Below are 11 crystals of space group R3m that contain lead with their mean nearest-neighbour distance and formation energy, all computed with PBEsol using GPAW.

```
crystal   mean nearest-neighbour distance (Å)  formation energy (eV/atom)
PbTiO3                                  1.993                     −2.3585
MgPbSe2                                 2.658                     −0.7083
AgAu3Pb4                                2.916                     −0.0241
RuPbP2                                  2.340                      0.1062
SnPbAs2                                 2.723                      0.1416
In4SiPb                                 2.911                      0.1708
GePbAs2                                 2.600                      0.1947
SiGe2Pb                                 2.484                      0.2292
GeSnPb2                                 2.775                      0.2306
SiPbAs2                                 2.534                      0.2675
SiGePb2                                 2.690                      0.3508
```

The formation energy ranges from −2.3585 eV/atom for PbTiO3 to 0.3508 eV/atom for SiGePb2. No consistent trend links formation energy and mean nearest-neighbour distance in these data. The series SiPbAs2 0.2675 eV/atom, GePbAs2 0.1947 eV/atom, SnPbAs2 0.1416 eV/atom shows the formation energy decreasing steadily as the changing element moves down its group.